## The density and volume per atom of crystals of space group Pnma

This table gives the density and volume per atom for 9 crystals of space group Pnma. The values come from calculations with MACE-MPA-0, done in MACE. The mean atomic mass is not a result of the calculations. It follows from the formula.

```
crystal  mean atomic mass (u)  density (g/cm³)  volume per atom (Å³)
YScO3                    36.4              4.8                12.531
InS                      73.4              5.1                23.865
W3C                     140.9             17.8                13.147
NiB                      34.8              7.3                 7.939
MnP                      43.0              6.2                11.445
Sr2Ge                    82.6              4.1                33.589
ScCoSi                   44.0              5.0                14.551
Fe3C                     44.9              7.8                 9.534
SrSi                     57.9              3.5                27.626
```

The density and the volume per atom tend to move in opposite directions. Where the density is higher, the volume per atom is mostly smaller. InS and YScO3 go against this tendency. The density of InS is higher, 5.1 g/cm³ against 4.8 g/cm³. Yet its volume per atom is larger, 23.865 Å³ against 12.531 Å³. InS has the larger volume per atom, yet it is the denser of the two. The reason is the mean atomic mass, 73.4 u for InS and 36.4 u for YScO3. The heavier atoms more than make up for the extra volume. At the top of the range in volume per atom stands Sr2Ge, with 33.589 Å³. At the bottom stands NiB, with 7.939 Å³.